Here are 12 crystals of space group I-4 with their mean nearest-neighbour distance, maximum zone-centre phonon frequency without LO shift and minimum optical phonon frequency. The values come from SevenNet-0 calculations run in SevenNet.

```
crystal	mean nearest-neighbour distance (Å)	max. phonon at Γ, no LO shift (cm⁻¹)	min. optical phonon at Γ (cm⁻¹)
LiPbBO4	1.6514	758	147.5
GaPO4	1.5953	1002	123.2
Mg4SiGeO8	1.7920	875	115.1
LuYV2O8	1.8548	788	109.6
AlPO4	1.5729	1083	106.2
Lu2NbVO8	1.9050	779	94.8
SiGeSn2O8	1.8006	810	91.7
BiAsO4	1.8117	777	56.8
WPb2TeO8	1.9804	848	48.0
Ce2NbVO8	1.9665	736	36.1
TaOsBi2O8	1.9735	773	-99.2
TaOsAs2O8	1.9491	750	-206.5
```

The minimum optical phonon frequency runs from -206.5 cm⁻¹ for TaOsAs2O8 up to 147.5 cm⁻¹ for LiPbBO4. Crystals with a larger mean nearest-neighbour distance mostly have a lower minimum optical phonon frequency, though not in every case. Compare WPb2TeO8 and TaOsAs2O8: WPb2TeO8 has a mean nearest-neighbour distance of 1.9804 Å and TaOsAs2O8 one of 1.9491 Å, so WPb2TeO8 has the larger mean nearest-neighbour distance. Its minimum optical phonon frequency is higher, though: 48.0 cm⁻¹ for WPb2TeO8, -206.5 cm⁻¹ for TaOsAs2O8. WPb2TeO8 and TaOsBi2O8 are close in mean nearest-neighbour distance, 1.9804 Å against 1.9735 Å. In minimum optical phonon frequency they sit well apart, 48.0 cm⁻¹ against -99.2 cm⁻¹. In the phonon table, a negative frequency is how an imaginary one is written. Where one shows up, the structure is unstable in this form.